Crystals that contain palladium compared by minimum optical phonon frequency and density

We calculated the minimum optical phonon frequency and density for 9 crystals that contain palladium with LDA in VASP 6.6.1, and the results are listed below. One column is different from the rest: the mean atomic mass follows from the formula and is not a calculated result.

| crystal | structure | min. optical phonon at Γ (cm⁻¹) | mean atomic mass (u) | density (g/cm³) |
|---|---|---|---|---|
| SrPd2As2 | I4/mmm | 28.50 | 90 | 7.89 |
| Rb2PdTe2 | Immm | 42.57 | 107 | 5.41 |
| Ag3Pd2 | P4/mmm | 61.81 | 107 | 11.62 |
| PdTe | NiAs type | 79.43 | 117 | 9.42 |
| LiPd2Ge | Heusler | 132.86 | 73 | 9.24 |
| NiPdSi2 | P4mm | 153.16 | 55 | 7.35 |
| Li2AlPd | F-43m | 211.60 | 37 | 4.58 |
| NiPdSi | half-Heusler | 216.68 | 64 | 7.77 |
| Be5Pd | F-43m | 288.47 | 25 | 4.91 |

Of all the crystals in the table, Be5Pd has the highest minimum optical phonon frequency, 288.47 cm⁻¹, and SrPd2As2 has the lowest, 28.50 cm⁻¹. The minimum optical phonon frequency and the mean atomic mass tend to move in opposite directions: where the minimum optical phonon frequency is higher, the mean atomic mass is mostly lower. The trend is not followed by PdTe and SrPd2As2. The minimum optical phonon frequency of PdTe is higher (79.43 cm⁻¹, against 28.50 cm⁻¹ for SrPd2As2), while the mean atomic mass of PdTe, at 117 u, is higher than the 90 u of SrPd2As2.